Listed: 14 crystals of space group Cm, with their mean nearest-neighbour distance and formation energy from r2SCAN calculations in VASP 6.6.1.

| crystal | mean nearest-neighbour distance (Å) | formation energy (eV/atom) |
|---|---|---|
| Ga4PN3 | 1.8342 | −0.07 |
| Si5Ge4C5 | 1.9156 | 0.47 |
| Al3InN4 | 1.9201 | −1.21 |
| Mg2CdGe3O6 | 1.9413 | −1.72 |
| Al4SbN3 | 1.9688 | −0.81 |
| ZrHfNb2O8 | 2.0107 | −3.27 |
| MgCd2O3 | 2.0624 | −1.73 |
| Ga4P3N | 2.0934 | −0.26 |
| Ta2Nb2N5 | 2.1080 | −1.30 |
| Si6GeSn3C2 | 2.1692 | 0.39 |
| Si6Ge2Sn3C | 2.3215 | 0.32 |
| TaNbAsN | 2.3513 | −0.76 |
| Ga5Sb4As | 2.5786 | −0.26 |
| MnHgTe2 | 2.7599 | −0.39 |

The formation energy is highest for Si5Ge4C5 (0.47 eV/atom) and lowest for ZrHfNb2O8 (−3.27 eV/atom). No clear link between mean nearest-neighbour distance and formation energy is visible here.

Si5Ge4C5 and Mg2CdGe3O6 have nearly the same mean nearest-neighbour distance (1.9156 Å and 1.9413 Å) but clearly different formation energies: 0.47 eV/atom and −1.72 eV/atom. Mean formation energy: −2.24 eV/atom for the 3 crystals that contain oxygen, −0.35 eV/atom for the rest.